Here I report calculated mean nearest-neighbour distance, energy above the bulk and layer spacing for 11 sheets that contain phosphorus. All values come from LDA calculations carried out in CP2K.

| crystal | form | mean nearest-neighbour distance (Å) | energy above the bulk (J/m²) | layer spacing (Å) |
|---|---|---|---|---|
| ZrTiPTe2 | 2 layers | 2.62 | 0.290 | 9.49 |
| ScAgP2S6 | 2 layers | 2.14 | 0.216 | 6.22 |
| MnPSe3 | 2 layers | 2.29 | 0.186 | 6.40 |
| Bi2PICl2 | 2 layers | 2.73 | 0.259 | 10.63 |
| Hg2PBr | 3 layers | 2.54 | 0.246 | 7.16 |
| Zn2PBr | 4 layers | 2.33 | 0.204 | 6.66 |
| B4PN3 | 3 layers | 1.50 | 0.184 | 3.81 |
| CuSbPCl | 4 layers | 2.49 | 0.608 | 6.84 |
| CrPSe4 | 2 layers | 2.26 | 0.213 | 6.21 |
| In2PBr | 2 layers | 2.63 | 0.151 | 11.17 |
| SbP2 | 2 layers | 2.35 | 0.520 | 3.72 |

The layer spacing ranges from 3.72 Å for SbP2 to 11.17 Å for In2PBr. In general, the mean nearest-neighbour distance is larger where the layer spacing is larger, although the trend is not strict. An exception: ScAgP2S6 has a larger layer spacing than SbP2 (6.22 Å against 3.72 Å), yet its mean nearest-neighbour distance of 2.14 Å is smaller than the 2.35 Å of SbP2.